Mean nearest-neighbour distance and surface energy for a set of films that contain iron

Calculations with SevenNet-0 in SevenNet have given us the mean nearest-neighbour distance and surface energy of 9 films that contain iron, which are set out in the table below.

| crystal | crystal structure | film | mean nearest-neighbour distance (Å) | surface energy (J/m²) |
|---|---|---|---|---|
| Fe2CoPd(110) | P4/mmm | 5.8 Å | 2.488 | 1.65 |
| FeSi(001) | P2_13 | 4.4 Å | 2.298 | 1.92 |
| Fe4Ni(010) | Fmmm | 6.0 Å | 2.422 | 1.40 |
| Fe3Co2(0001) | R-3m | 4.1 Å | 2.190 | 2.33 |
| Fe5Ni(010) | Cmmm | 5.9 Å | 2.424 | 1.38 |
| MnFe5(100) | C2/m | 3.4 Å | 2.323 | 2.23 |
| LaFeGe3(100) | I4mm | 8.6 Å | 2.483 | 0.85 |
| YFe2Si2(100) | I4/mmm | 9.8 Å | 2.385 | 1.80 |
| Fe3Pt(111) | Cu3Au type | 8.6 Å | 2.515 | 1.43 |

- As the surface energy becomes higher, the mean nearest-neighbour distance generally becomes smaller, though a few crystals may depart from this pattern.
- This tendency does not hold everywhere. Fe2CoPd(110) has a higher surface energy than Fe4Ni(010) (1.65 J/m² against 1.40 J/m²), yet its mean nearest-neighbour distance of 2.488 Å is larger than the 2.422 Å of Fe4Ni(010).
- The highest surface energy in the table belongs to Fe3Co2(0001) (2.33 J/m²), and the lowest to LaFeGe3(100) (0.85 J/m²).